Maximum atomic spin moment and surface energy for a set of films with (0001) faces

The table lists the maximum atomic spin moment and surface energy of 7 films with (0001) faces. All values were calculated with PBEsol in SIESTA.

\begin{tabular}{lrrrr}
\hline
crystal & crystal structure & film & max. spin moment of an atom (μB) & surface energy (J/m²) \\
\hline
VGaSb(0001) & P3\_112 & 4.6 Å & 0.000 & 0.912 \\
Ni(0001) & hcp & 16.1 Å & 0.707 & 2.645 \\
TiNiO3(0001) & R-3 & 18.1 Å & 1.481 & 1.679 \\
Co3Ru(0001) & P6\_3/mmc & 4.0 Å & 1.492 & 2.837 \\
V2O3(0001) & R-3c & 9.5 Å & 1.981 & 2.001 \\
Fe3Sn(0001) & P6\_3/mmc & 8.5 Å & 2.459 & 1.810 \\
TiCoO3(0001) & R-3 & 13.8 Å & 2.516 & 1.102 \\
\hline
\end{tabular}

We find no clear link between maximum atomic spin moment and surface energy in these crystals. The maximum atomic spin moment is largest for TiCoO3(0001), at 2.516 μB, and smallest for VGaSb(0001), at 0.000 μB.

TiNiO3(0001) and Co3Ru(0001) have nearly the same maximum atomic spin moment, 1.481 μB and 1.492 μB. Their surface energies differ clearly: 1.679 J/m² and 2.837 J/m². The mean maximum atomic spin moment is 1.993 μB among the 3 crystals that contain oxygen and 1.165 μB among the remaining ones.